## Band gap and effective hole mass for crystals that contain magnesium

The table below lists the band gap and effective hole mass of 6 crystals that contain magnesium, calculated with PBE+U in VASP 6.6.1. Before these calculations, all structures had been relaxed with PBEsol.

```
crystal	band gap (eV)	hole mass (mₑ)
MgPbSeS (P3m1)	1.1	0.601
MgCr4CdSe8 (F-43m)	0.7	0.504
NaMgHBr2 (Pmmm)	3.7	1.201
Mg2SeSO8 (Amm2)	3.6	2.165
MgCoF4 (Cmmm)	3.9	5.284
MgCuHBr2 (P2/m)	2.5	0.925
```

Of all entries, MgCoF4 has the largest effective hole mass (5.284 mₑ) and MgCr4CdSe8 the smallest (0.504 mₑ). On the whole, the effective hole mass follows the band gap, with a larger band gap usually accompanied by a larger effective hole mass. This does not hold for NaMgHBr2 and Mg2SeSO8. The band gap of NaMgHBr2 is larger (3.7 eV against 3.6 eV), while its effective hole mass is smaller (1.201 mₑ against 2.165 mₑ).